### Summary of computed densities of states near the Fermi level for crystals that contain carbon

We calculated the densities of states near the Fermi level of 10 crystals that contain carbon with AM05 as implemented in VASP, and the values are collected in the table. Prior to these calculations, the structures were relaxed with PBEsol. The mean atomic mass was not calculated but followed directly from the formula of each crystal.

```
crystal,structure,mean atomic mass (u),DOS within 0.2 eV of the Fermi level (states/eV per atom)
NbVSiC,R3m,46,0.9
VWCN,I-4m2,65,0.7
CrWCN,I-4m2,65,0.7
TiNbSiC,R3m,45,0.6
NbSiC2,P6_3mc,36,0.4
Nb2Si3C5,R3m,33,0.4
TaNbC2,P4/mmm,74,0.3
TaWMo2C4,P-6m2,76,0.3
Si3Ge3SnC,Pmm2,54,0.2
Si7C,Amm2,26,0.1
```

With 0.9 states/eV per atom, NbVSiC showed the highest density of states near the Fermi level of all entries. At the other end, the density of states near the Fermi level of Si7C was 0.1 states/eV per atom. The mean atomic mass and the density of states near the Fermi level did not show any consistent trend with respect to each other in this set.

These results do not indicate whether every crystal can be made. Some of the structures exist only as theoretical proposals.